I used VASP 6.6.1 with PBEsol to calculate the band gap, density and static permittivity of 16 crystals that contain titanium, and the table lists the results.

```
crystal       structure  band gap (eV)  density (g/cm³)  static relative permittivity
TiSi5N8           F-43m            3.1             4.07                            15
ZrHf2TiO8          Imm2            2.6             7.23                            58
CaTiO3              R3c            2.8             4.02                            56
TiCoBi     half-Heusler            0.9             9.96                            34
MgTiO3              R-3            3.6             3.91                            19
BaSrTiO4           I4mm            1.9             5.57                           169
Sr2HfTiO6         Fm-3m            2.5             6.49                           131
ZrTiO4         I4_1/amd            3.4             4.61                            22
TiGe3O8            P2/m            1.3             5.63                            38
Y2Ti2O7            C2/m            3.9             4.00                            15
ZrTiO4           Pmc2_1            2.8             3.04                            17
HfTiO4           Pmc2_1            2.8             4.40                            15
TiSi2GeO8            C2            4.4             2.55                             5
NaTi2BiO6            R3            2.7             6.05                            72
HfTiO4         P2_12_12            2.7             7.24                            55
TiSi3C4            Amm2            1.4             3.41                            15
```

The table shows a general trend of higher static permittivities in crystals with higher densities. TiCoBi does not fit this tendency: its density is higher than that of BaSrTiO4 (9.96 g/cm³ against 5.57 g/cm³), yet its static permittivity is lower (34 against 169). HfTiO4 (Pmc2_1) and MgTiO3 also depart from the tendency. Although the density of HfTiO4 (Pmc2_1) is higher, at 4.40 g/cm³ compared with 3.91 g/cm³ for MgTiO3, its static permittivity (15) is lower than that of MgTiO3 (19). The 3 crystals that contain silicon have a mean static permittivity of 12, and the others one of 54. Measured band gaps are usually larger than those calculated with PBEsol.